# Calculated surface energy, ionisation energy and minimum direct gap of films that contain rubidium

The following table summarises calculated surface energy, ionisation energy and minimum direct gap for 12 films that contain rubidium, obtained with PBEsol in VASP.

```
crystal	crystal structure	film	surface energy (J/m²)	ionisation energy (eV)	minimum direct gap (eV)
RbTcO4(001)	I4_1/a	13.1 Å	0.128	7.497	3.56
Rb2TiCl6(111)	Fm-3m	5.7 Å	0.070	6.735	2.30
Rb2PdCl6(111)	Fm-3m	11.4 Å	0.083	6.673	1.38
RbCl(001)	rock salt	6.5 Å	0.114	6.037	4.81
RbBr(001)	rock salt	17.0 Å	0.103	5.863	4.23
RbZnBr3(10-10)	P6_3/mmc	19.1 Å	0.087	5.639	3.18
Cs2RbI3(110)	I4/mmm	7.5 Å	0.075	5.505	3.96
CsRbSiI5Br(010)	Imm2	4.0 Å	0.104	5.487	1.01
RbMo3Te3(0001)	P6_3/m	4.6 Å	0.852	4.497	0.16
RbSn3(0001)	P6_3/mmc	10.7 Å	0.277	3.593	0.35
RbKCu2O4(010)	Amm2	9.4 Å	0.224	3.592	0.80
RbBa2PCl2(11-20)	P-6m2	8.9 Å	0.419	2.770	0.94
```

In these crystals, a higher ionisation energy generally goes along with a larger minimum direct gap. A counterexample is provided by Rb2PdCl6(111), whose ionisation energy of 6.673 eV is higher than the 5.505 eV of Cs2RbI3(110), while its minimum direct gap of 1.38 eV is smaller than that of Cs2RbI3(110), which is 3.96 eV. The same kind of departure appears for RbTcO4(001) and RbCl(001). The ionisation energy is higher for RbTcO4(001) than for RbCl(001) (7.497 eV and 6.037 eV), and yet the minimum direct gap of RbTcO4(001) is smaller (3.56 eV, compared with 4.81 eV). Comparing Cs2RbI3(110) with CsRbSiI5Br(010) is instructive here: their ionisation energy differs only slightly, 5.505 eV against 5.487 eV, while their minimum direct gap is clearly different, 3.96 eV against 1.01 eV. Among all entries, the largest minimum direct gap is found for RbCl(001) and the smallest minimum direct gap for RbMo3Te3(0001), with values of 4.81 eV and 0.16 eV respectively.